## Computed density and formation energy for crystals of space group P2/m

Using PET-MAD-S 1.6 as implemented in UPET, we computed the density and formation energy of 13 crystals of space group P2/m. The table below summarizes these values. The mean atomic mass is included for reference and is obtained from the formula alone, not from the calculations.

<table>
<tr><th>crystal</th><th>density (g/cm³)</th><th>formation energy (eV/atom)</th><th>mean atomic mass (u)</th></tr>
<tr><td>Na2LiSc3S6</td><td>2.854</td><td>-1.88</td><td>31.68</td></tr>
<tr><td>Y2ScBN4</td><td>4.936</td><td>-0.97</td><td>36.20</td></tr>
<tr><td>Y2ScAlN4</td><td>5.165</td><td>-1.74</td><td>38.22</td></tr>
<tr><td>LaYF6</td><td>4.392</td><td>-4.42</td><td>42.73</td></tr>
<tr><td>Y2ScGaN4</td><td>5.744</td><td>-1.51</td><td>43.56</td></tr>
<tr><td>VW2MoSi8</td><td>7.814</td><td>-0.38</td><td>61.60</td></tr>
<tr><td>SrLuAl4Ge4</td><td>5.114</td><td>-0.45</td><td>66.10</td></tr>
<tr><td>ScNbMo2</td><td>7.890</td><td>0.08</td><td>82.44</td></tr>
<tr><td>Cs5RbBr6</td><td>4.292</td><td>-2.12</td><td>102.45</td></tr>
<tr><td>Ge2Sn4Te3Se3</td><td>6.082</td><td>-0.22</td><td>103.32</td></tr>
<tr><td>TaWMo2</td><td>14.196</td><td>-0.07</td><td>139.17</td></tr>
<tr><td>W3Mo</td><td>16.930</td><td>-0.01</td><td>161.87</td></tr>
<tr><td>TaW7</td><td>18.851</td><td>-0.03</td><td>183.48</td></tr>
</table>

In general, the density is higher where the formation energy is higher, although the trend is not strict. The trend does not hold for Na2LiSc3S6 and LaYF6. Although the formation energy of Na2LiSc3S6, -1.88 eV/atom, is higher than that of LaYF6, -4.42 eV/atom, its density is lower, at 2.854 g/cm³ against 4.392 g/cm³.